For 13 crystals of space group I-42d, the elastic constant C13, transverse speed of sound and bulk modulus were obtained from PBEsol calculations carried out in VASP, and the results are compiled below. The mean atomic mass column is determined by the formula of each crystal, not by the calculations.

```
crystal  mean atomic mass (u)  C13 (GPa)  transverse speed of sound (km/s)  bulk modulus (GPa)
GaAlN2                  31.18     152.29                               4.9              194.49
TiZnN2                  35.32     149.15                               3.4              171.01
Si2SnC                  46.72      89.54                               3.8              114.44
Cd2GeO4                 51.64      64.86                               1.8               78.07
GaAlP2                  39.66      63.39                               3.9               85.89
MgGeP2                  39.72      57.70                               3.2               68.72
GaAlAs2                 61.64      52.07                               3.0               70.89
ZnGeAs2                 71.96      50.40                               2.7               68.44
Ga2SbP                  73.05      47.50                               2.8               66.24
GaAlSb2                 85.06      38.84                               2.5               52.82
TlCuTe2                130.78      38.47                               1.5               45.73
MgCdTe2                 97.98      33.72                               1.6               38.75
SnS2                    60.94      17.05                               1.4               12.26
```

The transverse speeds of sound range from 1.4 km/s for SnS2 to 4.9 km/s for GaAlN2. In most cases, the transverse speed of sound is higher where the bulk modulus is higher.

This tendency is not followed by Cd2GeO4 and Ga2SbP. Although the bulk modulus of Cd2GeO4 is higher (78.07 GPa against 66.24 GPa), its transverse speed of sound of 1.8 km/s is lower than the 2.8 km/s of Ga2SbP. For the 4 crystals that contain aluminium, the transverse speed of sound averages 3.6 km/s, against 2.5 km/s for all other entries.